The following table gives the formation energy and band gap for 12 crystals that contain magnesium. The values are results of r2SCAN calculations run in GPAW.

| crystal | formation energy (eV/atom) | band gap (eV) |
|---|---|---|
| MgAg2Pb (P6_3/mmc) | 0.1056 | 0.000 |
| Mg2CdPb (F-43m) | 0.0502 | 0.000 |
| MgCu2Ge (Heusler) | -0.0017 | 0.000 |
| Mg2ZnSi2GeP6 (Cm) | -0.2671 | 0.000 |
| Mg3Si2GeP6 (P31m) | -0.2908 | 0.000 |
| MgZnHgTe3 (Imm2) | -0.5990 | 1.181 |
| MgCdHgTe3 (C222) | -0.6109 | 1.070 |
| Mg2ZnCdSe2S2 (Cm) | -1.0809 | 1.093 |
| Li2MgSnSe4 (Pc) | -1.1037 | 2.373 |
| Mg2GaAgS4 (Pmn2_1) | -1.1608 | 2.823 |
| MgSn2O3 (Cmm2) | -1.7149 | 0.971 |
| SrMgZrSnO6 (I-4) | -2.7968 | 4.085 |

Of all crystals listed, MgAg2Pb shows the highest formation energy (0.1056 eV/atom). At the other end of the range stands SrMgZrSnO6, with -2.7968 eV/atom. Crystals with a larger band gap tend to have a lower formation energy, although the relation is not strict. Against this tendency, MgZnHgTe3 has a larger band gap than MgSn2O3 (1.181 eV and 0.971 eV) but a higher formation energy (-0.5990 eV/atom and -1.7149 eV/atom).